### On the minimum direct gap and surface energy of films that contain nitrogen

For 11 films that contain nitrogen, the minimum direct gap and surface energy were calculated with PBE in GPAW 26.7.0, and the results are collected in the following table.

| crystal | crystal structure | film | minimum direct gap (eV) | surface energy (J/m²) |
|---|---|---|---|---|
| CaCN2(11-20) | R-3m | 9.3 Å | 3.1 | 0.63 |
| B2AsN(010) | C2/m | 6.5 Å | 0.3 | 0.35 |
| Ca2NF(11-20) | R-3m | 7.1 Å | 0.9 | 1.10 |
| AlIn2N3(100) | Cmc2_1 | 15.4 Å | 0.8 | 1.43 |
| ScInN2(11-20) | R-3m | 9.9 Å | 0.4 | 1.91 |
| ZnSnN2(11-20) | R3m | 6.8 Å | 0.3 | 1.16 |
| HfNF(100) | Pmn2_1 | 6.6 Å | 2.2 | 1.54 |
| MgHfN2(110) | I-42d | 5.1 Å | 1.2 | 1.73 |
| Sc2AlIn2N5(010) | Imm2 | 6.9 Å | 0.9 | 0.85 |
| Nb3N5(001) | Cmcm | 15.5 Å | 1.0 | 1.37 |
| GaAlN2(100) | Pmn2_1 | 4.8 Å | 1.5 | 2.15 |

The values of the surface energy are scattered without apparent order when they are set against the minimum direct gap.